**Crystals that contain lanthanum and their band gaps**

Here we collect the band gaps of 14 crystals that contain lanthanum. The values come from calculations with BLYP, run in Quantum ESPRESSO. A separate relaxation with PBE gave the crystal structures used here. The formula alone gives the mean atomic mass. No calculation is needed for it.

```
crystal,structure,band gap (eV),mean atomic mass (u)
LaBi2ClO4,P4/mmm,1.4,82.04
CaLa5,C2/m,0.0,122.44
RbLaSn2O6,P4/mmm,1.0,55.78
La2ScInO6,R3,4.0,53.36
LaIn3,Cu3Au type,0.0,120.84
LaYO3,P3m1,4.1,55.16
RbKLa2Sn4O12,I4/mmm,1.1,53.46
LaRu2SbO6,R3,0.0,55.88
RbSrLaTeO6,F-43m,3.0,53.56
LaSc2AlO6,R3,4.3,35.18
La2AlGaO6,R-3,4.4,47.05
La2MgIn9,P-3m1,0.0,111.29
LaRu2BiO6,R3,0.0,64.60
LaAlO3,cubic perovskite,3.7,42.78
```

There is an inverse trend between the mean atomic mass and the band gap. Crystals with a higher mean atomic mass mostly show a smaller band gap. LaBi2ClO4 and RbLaSn2O6 go against this trend. LaBi2ClO4 has the higher mean atomic mass of the two, 82.04 u against 55.78 u. Yet its band gap is larger: 1.4 eV against 1.0 eV. We can split the table in two. The 3 crystals that contain aluminium average 4.1 eV in band gap. The others average 1.3 eV.

Measured band gaps are usually larger than those from BLYP.